Ionisation energy and band gap for a set of films that contain oxygen

Below are the ionisation energy and band gap of 17 films that contain oxygen. The values come from HSE06@PBE calculations done in GPAW, not from measurement. Before these calculations, the structures had been relaxed with PBE.

| crystal | crystal structure | film | ionisation energy (eV) | band gap (eV) |
|---|---|---|---|---|
| MgSiO3(11-20) | R3c | 9.8 Å | 7.82 | 5.2 |
| LuTaO4(001) | P2/c | 5.2 Å | 8.04 | 5.0 |
| GaPO4(100) | I-4 | 10.0 Å | 9.79 | 5.0 |
| Al2O3(010) | Pnnm | 9.7 Å | 8.81 | 4.9 |
| Si3GeO8(010) | Immm | 9.1 Å | 9.16 | 4.8 |
| CdSO4(100) | Pmn2_1 | 9.9 Å | 8.98 | 4.6 |
| MgO(110) | zinc blende | 6.5 Å | 6.93 | 4.4 |
| TeO2(010) | P2_12_12_1 | 7.7 Å | 6.83 | 4.3 |
| LiO(11-20) | P6_3/mmc | 4.7 Å | 5.83 | 4.1 |
| HfSnO4(100) | P-42_1m | 9.7 Å | 9.12 | 4.0 |
| PbSbAsO6(11-20) | P312 | 10.4 Å | 8.26 | 3.8 |
| Y2O3(0001) | R-3c | 10.1 Å | 4.77 | 3.8 |
| BaHgO2(11-20) | R-3m | 8.4 Å | 5.43 | 3.7 |
| Mg2ZnSnO4(001) | – | 9 Å, Sn at the surface | 5.77 | 3.2 |
| Mg2ZnO3(010) | C2/m | 13.6 Å | 6.53 | 3.2 |
| NaLaSeO(11-20) | R3m | 12.0 Å | 4.70 | 2.6 |
| Mg2ZnCdO4(110) | P4mm | 11.1 Å | 5.94 | 2.3 |

In most cases, the crystal with the larger band gap also has the higher ionisation energy. Compare MgSiO3(11-20) and HfSnO4(100): MgSiO3(11-20) has a larger band gap, 5.2 eV against 4.0 eV, and still its ionisation energy of 7.82 eV is lower than the 9.12 eV of HfSnO4(100). Splitting the table helps here: 3 crystals contain zinc, with a mean band gap of 2.9 eV, while the other crystals average 4.3 eV. The band gap ranges from 2.3 eV for Mg2ZnCdO4(110) to 5.2 eV for MgSiO3(11-20).